The table lists density of states near the Fermi level and substitution energy for 8 point defects in crystals that contain tantalum. We compute every value with PBE, running VASP.

| crystal | crystal structure | defect | DOS within 0.4 eV of the Fermi level (states/eV per atom) | substitution energy (eV) |
|---|---|---|---|---|
| Ba3Ti2TaO9 | P-3m1 | As-doped, cell of 30 atoms | 0.166 | 6.936 |
| TaAgS3 | Cmcm | Re-doped, cell of 30 atoms | 0.151 | 3.275 |
| Ta3Sb | Pm-3n | Pb-doped, cell of 32 atoms | 0.510 | 1.471 |
| TaNbCN | Pmm2 | W-doped, cell of 32 atoms | 0.486 | 0.671 |
| HfTa2C3 | P-3m1 | Ti-doped, cell of 24 atoms | 0.300 | 0.340 |
| TaAlSiC | R3m | Ge-doped, cell of 28 atoms | 0.284 | 0.027 |
| Ti2TaVSi4 | Pmm2 | Nb-doped, cell of 32 atoms | 0.569 | -0.201 |
| TaNi3 | Pmmn | Ti-doped, cell of 32 atoms | 0.642 | -0.311 |

If we scan the substitution energy column, As-doped Ba3Ti2TaO9 comes out on top and Ti-doped TaNi3 ends up at the bottom. If we compare any two crystals, the one with the higher density of states near the Fermi level most often has the lower substitution energy. Pb-doped Ta3Sb breaks this: its density of states near the Fermi level is 0.510 states/eV per atom against 0.284 states/eV per atom for Ge-doped TaAlSiC, so it has the higher density of states near the Fermi level, yet its substitution energy of 1.471 eV is higher than the 0.027 eV of Ge-doped TaAlSiC.

The defect energies we give are for neutral defects, with atoms exchanged with the pure elements.